Here we have 10 crystals that contain ruthenium. Their maximum atomic spin moment and volume per atom were computed with PBE, using VASP. The mean atomic mass column is not a result of the calculations but follows from the formula.

```
crystal         structure  mean atomic mass (u)  max. spin moment of an atom (μB)  volume per atom (Å³)
Ag2Ru        antifluorite                 105.6                              1.72                 20.15
La3Fe2Ru6C6          Fmmm                  71.0                              0.00                 12.80
CrGaCoRu            P-43m                  70.4                              1.69                 12.65
V4Ni2RuGe8          P-4m2                  66.9                              0.00                 14.91
Ti2MnRu            P4/mmm                  62.9                              0.72                 13.94
RuPbO4               Cmmm                  62.0                              1.36                 13.00
V7Ru6C8              P6/m                  50.4                              0.00                 10.06
CoRuSi3             P-4c2                  48.9                              0.00                 13.21
Al3Fe2Ru2C2        P4/mmm                  46.5                              0.69                 11.01
MnRuO3                R3c                  40.8                              3.42                 10.38
```

With maximum atomic spin moments of 1.72 μB and 1.69 μB, Ag2Ru and CrGaCoRu are almost alike in this respect, yet their volumes per atom differ clearly (20.15 Å³ and 12.65 Å³). In this table, the maximum atomic spin moment and the volume per atom show no clear relation to each other. A mean maximum atomic spin moment of 0.23 μB holds for the 3 crystals that contain carbon, while the rest average 1.27 μB. Whether all of these crystals can be made is not something these calculations show. A few of them exist only on paper.